Crystals of three elements: density and volume per atom

This table gives the density and volume per atom of 14 crystals of three elements as calculated with SevenNet-0 in SevenNet. Unlike the other columns, the mean atomic mass needs no calculation. It is fixed by the chemical formula.

| crystal | mean atomic mass (u) | density (g/cm³) | volume per atom (Å³) |
|---|---|---|---|
| MgPd2Sn2 (P4/nmm) | 95 | 7.391 | 21.3 |
| Co2Rh3Ru7 (P-62m) | 95 | 11.518 | 13.6 |
| MgPb3O4 (P4/mmm) | 89 | 8.390 | 17.6 |
| ZrHf3N4 (Imm2) | 85 | 11.968 | 11.8 |
| NaMo3Se3 (P6_3/m) | 78 | 5.977 | 21.7 |
| Co2CuRu (Cm) | 71 | 9.822 | 11.9 |
| Co2CuRu (Imm2) | 71 | 9.700 | 12.1 |
| TaRuO4 (Pmn2_1) | 58 | 8.301 | 11.5 |
| Co2PtSi6 (P-3m1) | 53 | 6.353 | 14.0 |
| CaHfO3 (P6_3/mmc) | 53 | 6.159 | 14.4 |
| ZnIn2O4 (Pnma) | 51 | 6.314 | 13.5 |
| CuSiO3 (Imm2) | 28 | 5.199 | 8.9 |
| MgTiB4 (Pmmm) | 19 | 3.589 | 8.9 |
| NaHO (Cmcm) | 13 | 1.966 | 11.3 |

The highest density in this set belongs to ZrHf3N4 (11.968 g/cm³) and the lowest to NaHO (1.966 g/cm³). The density and the mean atomic mass move mostly in the same direction: a higher density usually goes with a higher mean atomic mass.

The tendency does not hold for Co2CuRu (Cm) compared with MgPd2Sn2. With 9.822 g/cm³ its density is higher than the 7.391 g/cm³ of MgPd2Sn2, while its mean atomic mass of 71 u is lower than 95 u. Why is MgPd2Sn2 less dense than Co2CuRu (Cm) when its atoms are heavier? They take up more room, at 21.3 Å³ per atom against 11.9 Å³.